# Band gap, density and mean nearest-neighbour distance of crystals of three elements from calculation

We calculate the band gap, density and mean nearest-neighbour distance of 6 crystals of three elements with N12-SX, using VASP, and collect the results in the table below. The mean atomic mass is not a result of the calculations. It follows directly from the formula.

```
crystal                    band gap (eV)  mean atomic mass (u)  density (g/cm³)  mean nearest-neighbour distance (Å)
TiSnO4 (I4_1md)                      3.5                    38             5.68                                1.966
Al4Ni3Ru (P4/mmm)                    0.0                    48             6.58                                2.498
CuInS2 (I-42d)                       1.4                    61             4.72                                2.367
HgPbSe2 (P-4m2)                      0.8                   141             6.78                                2.767
BaSnO3 (cubic perovskite)            2.7                    61             7.14                                2.239
Al4Ni3Rh (P4/mmm)                    0.0                    48             6.61                                2.486
```

As the band gap rises, the mean nearest-neighbour distance tends to fall. The tendency breaks for HgPbSe2 and Al4Ni3Rh. With 0.8 eV against 0.0 eV, the band gap of HgPbSe2 is larger, yet its mean nearest-neighbour distance (2.767 Å) is larger than that of Al4Ni3Rh (2.486 Å).